Table: minimum direct gap, electron affinity and ionisation energy for films that contain oxygen

We ran PBEsol+D3(BJ) calculations in VASP 6.6.1 on 6 films that contain oxygen and collected their minimum direct gap, electron affinity and ionisation energy in the table below. Before these calculations, all structures had been relaxed with PBE.

| crystal | crystal structure | film | minimum direct gap (eV) | electron affinity (eV) | ionisation energy (eV) |
|---|---|---|---|---|---|
| MgO(110) | rock salt | 9.0 Å | 2.0 | 2.72 | 4.72 |
| Na6PbO5(100) | I4mm | 11.7 Å | 0.2 | 3.48 | 3.67 |
| SiO2(100) | – | 13 Å, O at the surface | 4.5 | 4.04 | 8.56 |
| AlInO3(010) | Cc | 12.3 Å | 2.1 | 4.52 | 6.56 |
| ZnCdO2(11-20) | P3m1 | 6.9 Å | 0.9 | 4.98 | 5.88 |
| ZnSnO3(0001) | R-3 | 19.1 Å | 1.5 | 5.37 | 6.88 |

- No crystal in the table has a minimum direct gap above that of SiO2(100) (4.5 eV) or below that of Na6PbO5(100) (0.2 eV).
- If you sort by ionisation energy, you will see the minimum direct gap climb along with it for most of the crystals, though not for every one.
- An exception to watch for is ZnCdO2(11-20). Its ionisation energy of 5.88 eV is above the 4.72 eV of MgO(110), and still its minimum direct gap (0.9 eV) is smaller than that of MgO(110) (2.0 eV).